## Crystals of space group Ama2: density, mean nearest-neighbour distance and formation energy

The table below gives the density, mean nearest-neighbour distance and formation energy of 9 crystals of space group Ama2. All values come from PBE calculations carried out in VASP 6.6.1.

| crystal | density (g/cm³) | mean nearest-neighbour distance (Å) | formation energy (eV/atom) |
|---|---|---|---|
| MgSnO2 | 4.6 | 2.034 | −1.815 |
| Al2PbO4 | 5.2 | 1.849 | −2.509 |
| In2CdTe2Se2 | 5.3 | 2.704 | −0.456 |
| In2CuAgSe4 | 5.4 | 2.506 | −0.392 |
| SrCu2PbSe4 | 5.9 | 2.583 | −0.643 |
| BaTiSnPbO6 | 6.6 | 2.062 | −2.241 |
| Cr2MoSi | 7.5 | 2.379 | −0.283 |
| TaMnZn | 11.8 | 2.438 | −0.029 |
| Ta2NbSb | 12.9 | 2.723 | −0.157 |

- The table shows a general tendency for the density to rise as the formation energy rises.
- Compare In2CdTe2Se2 with BaTiSnPbO6. The formation energy of In2CdTe2Se2 is higher (−0.456 eV/atom against −2.241 eV/atom), while its density is lower (5.3 g/cm³ against 6.6 g/cm³).
- The mean density is 5.5 g/cm³ among the 3 crystals that contain oxygen and 8.1 g/cm³ among the others.
- Among these crystals, Ta2NbSb has the highest density, 12.9 g/cm³, and MgSnO2 the lowest, 4.6 g/cm³.